### Poisson's ratio, bulk modulus and Young's modulus, computed for crystals that contain oxygen

The table below lists Poisson's ratio, bulk modulus and Young's modulus for 7 crystals that contain oxygen, all calculated with HSE06+D3 in VASP.

| crystal | structure | Poisson's ratio | bulk modulus (GPa) | Young's modulus (GPa) |
|---|---|---|---|---|
| ZrMo2O8 | P-3m1 | 0.2633 | 33.7 | 47.81 |
| CO2 | Pnma | 0.2927 | 6.8 | 8.42 |
| CO2 | P4_2/mnm | 0.3103 | 6.2 | 7.08 |
| CO2 | Cmce | 0.2257 | 6.2 | 10.16 |
| CSO | R3m | 0.2788 | 5.0 | 6.59 |
| SeCO | R3m | 0.2534 | 4.4 | 6.47 |
| TeCO | R3m | 0.2304 | 4.0 | 6.45 |

Crystals with a higher Young's modulus tend to have a higher bulk modulus as well. CO2 (Cmce) runs against this tendency: its Young's modulus of 10.16 GPa is higher than that of CO2 (Pnma) (8.42 GPa), yet its bulk modulus, 6.2 GPa, is lower than the 6.8 GPa of CO2 (Pnma). The bulk modulus ranges from 4.0 GPa for TeCO to 33.7 GPa for ZrMo2O8.